We start with 19 crystals that contain nickel. Their degrees of spin polarisation near the Fermi level were calculated with LDA in Quantum ESPRESSO 7.5, and the table shows the results. Keep in mind that a different method, PBEsol, was used to relax the crystal structures before these calculations were done. The mean atomic mass, by contrast, is not a result of the calculations. It can be found from the formula.

| crystal | degree of spin polarisation (%) | mean atomic mass (u) |
|---|---|---|
| MnFe2Ni2Pt3 (Cmmm) | 22.4 | 109 |
| MnNi2Pt (Pmm2) | 0.1 | 92 |
| MnCoNi6 (P4/mmm) | 57.4 | 58 |
| NiPt (R-3m) | 62.7 | 127 |
| Fe4Co2NiPd (P4mm) | 68.7 | 63 |
| FeCoNi2 (I-4m2) | 66.8 | 58 |
| Fe2Ni3Pd2Pt (Pmm2) | 59.3 | 87 |
| GaCo2NiN (P4/mmm) | 12.6 | 52 |
| Co5Ni4Pt (P3m1) | 68.2 | 72 |
| CoNi2Cu (P3m1) | 68.3 | 60 |
| NiPt (WC type) | 74.5 | 127 |
| CoNi (CsCl type) | 79.1 | 59 |
| Ni3Pt (Cu3Au type) | 63.9 | 93 |
| MnNi6Pt (P4/mmm) | 31.8 | 75 |
| MnNi2Pd2Pt3 (Cmmm) | 19.2 | 121 |
| FeNiPd (Imm2) | 56.5 | 74 |
| NiPd (P4/mmm) | 72.4 | 83 |
| CoNi2Pt (R-3m) | 71.1 | 93 |
| Fe5Co2NiPt2 (P4/mmm) | 55.5 | 85 |

Of all the crystals in the table, CoNi has the highest degree of spin polarisation near the Fermi level, at 79.1 %, and MnNi2Pt the lowest degree of spin polarisation near the Fermi level, at 0.1 %. In this table the degree of spin polarisation near the Fermi level and the mean atomic mass show no clear relation to each other. The degree of spin polarisation near the Fermi level of NiPt (R-3m), 62.7 %, is close to the 63.9 % of Ni3Pt, but the two crystals are clearly apart in mean atomic mass, with 127 u and 93 u. Not every crystal in this list is necessarily one that can be made. Calculations of this kind cannot settle that question, and some of the crystals exist only on paper.